Using VASP 6.6.1 at the r2SCAN+D3(BJ) level, we calculated the formation energy, volume per atom and band gap of 9 crystals that contain aluminium. The results are tabulated below. Note on the mean atomic mass: it follows from the composition and is not an output of the calculations. Some of the crystals considered here exist only on paper, and the calculations do not show which of them can be made.

```
crystal	structure	mean atomic mass (u)	formation energy (eV/atom)	volume per atom (Å³)	band gap (eV)
AlAu	Cmmm	112.0	-0.2673	16.41	0.0
Al8Te2Se3S3	Cm	50.3	-0.7632	25.30	1.4
AlB3P4	C2/m	22.9	-0.0255	16.30	0.0
AlBAsN	Amm2	31.7	-0.6458	16.06	1.6
AlGaO3	Cmc2_1	28.9	-2.6470	9.78	3.8
AlB6N7	Fmm2	13.6	-1.2910	9.37	3.7
Al3B5Sb8	P3m1	69.3	0.4280	21.02	0.0
Al3Tl3TeSe5	Cm	101.4	-0.5453	28.78	1.1
Al3B3As2N4	P3m1	26.6	-0.1974	12.96	0.0
```

- Al3Tl3TeSe5 tops the table for volume per atom with 28.78 Å³, while AlB6N7 comes last with 9.37 Å³.
- There is a broad tendency for a larger volume per atom to go with a higher mean atomic mass.
- Compare Al8Te2Se3S3 with AlAu: the former has the larger volume per atom, at 25.30 Å³ against 16.41 Å³, but its mean atomic mass of 50.3 u is lower than the 112.0 u of AlAu.
- For the 3 entries that contain nitrogen, the mean volume per atom comes to 12.80 Å³. For all other entries it is 19.60 Å³.